### The minimum direct gaps of crystals of three elements

For 10 crystals of three elements, the table gives the minimum direct gaps. These are calculated values, obtained with HSE06 in the unnamed plane-wave code. Structure relaxation had been done separately, with r2SCAN. Only the mean atomic mass is not a calculated result. It is obtained from the chemical formula.

```json
[
  {"crystal": "GaIn2As3", "structure": "I-4m2", "mean atomic mass (u)": 87, "minimum direct gap (eV)": 0.500},
  {"crystal": "V2Ru3Ge2", "structure": "R3m", "mean atomic mass (u)": 79, "minimum direct gap (eV)": 1.533},
  {"crystal": "Zr2Pb3O7", "structure": "I4/mmm", "mean atomic mass (u)": 76, "minimum direct gap (eV)": 3.053},
  {"crystal": "AgGaS2", "structure": "P3m1", "mean atomic mass (u)": 60, "minimum direct gap (eV)": 2.101},
  {"crystal": "MoSnS4", "structure": "I-4", "mean atomic mass (u)": 57, "minimum direct gap (eV)": 0.363},
  {"crystal": "SrZnO2", "structure": "Cmcm", "mean atomic mass (u)": 46, "minimum direct gap (eV)": 3.770},
  {"crystal": "Sc4In3N7", "structure": "C2/m", "mean atomic mass (u)": 44, "minimum direct gap (eV)": 1.986},
  {"crystal": "ScCuS2", "structure": "I-42d", "mean atomic mass (u)": 43, "minimum direct gap (eV)": 2.453},
  {"crystal": "SrTiO3", "structure": "R-3", "mean atomic mass (u)": 37, "minimum direct gap (eV)": 5.415},
  {"crystal": "LiCuCl2", "structure": "R-3m", "mean atomic mass (u)": 35, "minimum direct gap (eV)": 4.155}
]
```

Of all the crystals listed, SrTiO3 has the largest minimum direct gap (5.415 eV) and MoSnS4 the smallest (0.363 eV). In general, crystals with a higher mean atomic mass have a smaller minimum direct gap, although the relation is only approximate. The trend does not hold for Zr2Pb3O7 and Sc4In3N7. With 76 u against 44 u, Zr2Pb3O7 has the higher mean atomic mass, and still its minimum direct gap, at 3.053 eV, is larger than that of Sc4In3N7, at 1.986 eV. The 3 crystals that contain oxygen have a mean minimum direct gap of 4.079 eV, and the others one of 1.870 eV.